This table brings together 16 crystals of space group P2_1/c and their density, band gap and volume per atom. The numbers come from rVV10 calculations run in the unnamed code. The mean atomic mass is fixed by the formula, so it is not a calculated result like the rest.

```
crystal        density (g/cm³)  band gap (eV)  volume per atom (Å³)  mean atomic mass (u)
H3CF                      1.29           6.68                 8.779                   6.8
H3CCl                     1.39           5.10                12.102                  10.1
H3C4O                     1.41           2.64                 9.878                   8.4
H3C5                      1.43           2.36                 9.138                   7.9
H3C4S                     1.51           2.38                11.419                  10.4
ZnH10C10N2Cl4             1.83           2.11                12.298                  13.5
H4SeCN2                   2.01           3.33                12.706                  15.4
C5F4                      2.09           2.90                11.988                  15.1
SiS2                      2.21           2.90                23.118                  30.7
H3CBr                     2.37           4.03                13.320                  19.0
TeH3C4                    2.78           1.73                13.348                  22.3
H3CI                      3.00           3.10                15.707                  28.4
As2TeH4C                  3.22           1.11                18.932                  36.7
GeSnS3                    3.79           1.17                25.163                  57.5
SiTe2                     4.64           0.34                33.817                  94.4
GeSnTe3                   5.50           0.17                34.659                 114.8
```

- The band gap ranges from 0.17 eV for GeSnTe3 up to 6.68 eV for H3CF.
- The density and the band gap mostly pull in opposite directions here: a higher density usually comes with a smaller band gap.
- H3CBr goes against this: its density is higher than that of H3C5 (2.37 g/cm³ against 1.43 g/cm³), yet its band gap is larger (4.03 eV against 2.36 eV).
- H3CI is a further exception. Its density is higher than that of ZnH10C10N2Cl4 (3.00 g/cm³ against 1.83 g/cm³), yet its band gap is larger than that of ZnH10C10N2Cl4 (3.10 eV against 2.11 eV).
- On average, the band gap is 0.84 eV for the 4 crystals that contain tellurium and 3.23 eV for the rest.
- With only one element changing down its group, the band gap drops steadily: H3CF 6.68 eV, H3CCl 5.10 eV, H3CBr 4.03 eV, H3CI 3.10 eV.

These results do not show whether each crystal can be made. Some of them exist only on paper so far.